### Calculated Poisson's ratio, Debye temperature and volume per atom of crystals of space group Pm-3m that contain chlorine

The table below gives the Poisson's ratio, Debye temperature and volume per atom of 6 crystals of space group Pm-3m that contain chlorine, as calculated with PET-OMAD-S in UPET.

| crystal | Poisson's ratio | elastic Debye temperature (K) | volume per atom (Å³) |
|---|---|---|---|
| Li4H3Cl | 0.1622 | 710 | 11.3 |
| Na4HCl3 | 0.2441 | 339 | 20.9 |
| KNa3Cl4 | 0.2603 | 284 | 24.6 |
| K4H3Cl | 0.2654 | 289 | 25.9 |
| K4Cl3F | 0.2683 | 252 | 28.2 |
| K4BrCl3 | 0.2728 | 213 | 31.7 |

The largest volume per atom in the table belongs to K4BrCl3 (31.7 Å³). The smallest is that of Li4H3Cl (11.3 Å³). Ordered by their Poisson's ratio, the crystals also stand in order of their volume per atom. There is no exception in this table. Averaged over the 3 crystals that contain hydrogen, the volume per atom amounts to 19.4 Å³. For the others, the average is 28.2 Å³.